**Computed mean nearest-neighbour distance, band gap and density of crystals of space group R3m**

This table holds mean nearest-neighbour distance, band gap and density of 12 crystals of space group R3m. None of it is measured. I calculated everything with SCAN in GPAW 26.7.0.

| crystal | mean nearest-neighbour distance (Å) | band gap (eV) | density (g/cm³) |
|---|---|---|---|
| Cd2TeSe | 2.690 | 0.548 | 5.70 |
| GaInSbAs | 2.548 | 0.000 | 5.59 |
| Ga2BiAs | 2.532 | 0.000 | 6.51 |
| InCdPS | 2.525 | 1.099 | 4.77 |
| AlGaSbAs | 2.509 | 0.715 | 4.75 |
| GaInAs2 | 2.501 | 0.000 | 5.45 |
| SrZrO3 | 2.180 | 4.039 | 5.31 |
| SrHfO3 | 2.179 | 4.353 | 7.50 |
| K2TaNbO6 | 2.074 | 2.834 | 5.83 |
| SrTiO3 | 2.049 | 2.555 | 5.08 |
| HfSiC2 | 1.965 | 1.571 | 7.34 |
| KPO3 | 1.730 | 3.682 | 2.38 |

The mean nearest-neighbour distance is largest for Cd2TeSe, with 2.690 Å, and smallest for KPO3, with 1.730 Å. The band gap and the mean nearest-neighbour distance tend to move in opposite directions here. One exception: SrZrO3 has a larger band gap than HfSiC2, 4.039 eV against 1.571 eV, but its mean nearest-neighbour distance is larger, 2.180 Å against 1.965 Å. Along SrTiO3 2.049 Å, SrZrO3 2.180 Å, SrHfO3 2.179 Å, where only one element changes down its group, the mean nearest-neighbour distance changes direction.